### Bulk modulus and mean nearest-neighbour distance of crystals that contain aluminium

For this part of the report we calculated the bulk modulus and mean nearest-neighbour distance of 12 crystals that contain aluminium using EAM in LAMMPS, and the results are collected in the table.

| crystal | bulk modulus (GPa) | mean nearest-neighbour distance (Å) |
|---|---|---|
| Al3CoNi2 (P2/m) | 156.14 | 2.45 |
| AlCu8 (I4/mmm) | 144.18 | 2.55 |
| Ta3AlCo8 (C2/m) | 206.70 | 2.56 |
| AlCu3Pt (R3m) | 105.60 | 2.60 |
| AlCoNiPt (Pmm2) | 153.17 | 2.62 |
| Al2Cu2Pt (C2/m) | 122.45 | 2.63 |
| AlCuAg (Imma) | 100.55 | 2.67 |
| Al3Ni (Cu3Au type) | 142.49 | 2.69 |
| TaAl6Cu (P4/mmm) | 86.87 | 2.80 |
| Al6Ag (C2/m) | 88.36 | 2.85 |
| Al5Ag3 (Amm2) | 102.34 | 2.86 |
| TiAlAg (P3m1) | 85.52 | 2.89 |

Crystals with a higher bulk modulus mostly have a smaller mean nearest-neighbour distance. This does not hold for Al3Ni and AlCu3Pt, though: the bulk modulus of Al3Ni is higher (142.49 GPa compared with 105.60 GPa), yet its mean nearest-neighbour distance is larger than that of AlCu3Pt (2.69 Å compared with 2.60 Å). The largest mean nearest-neighbour distance we found belongs to TiAlAg, at 2.89 Å. The smallest belongs to Al3CoNi2, at 2.45 Å.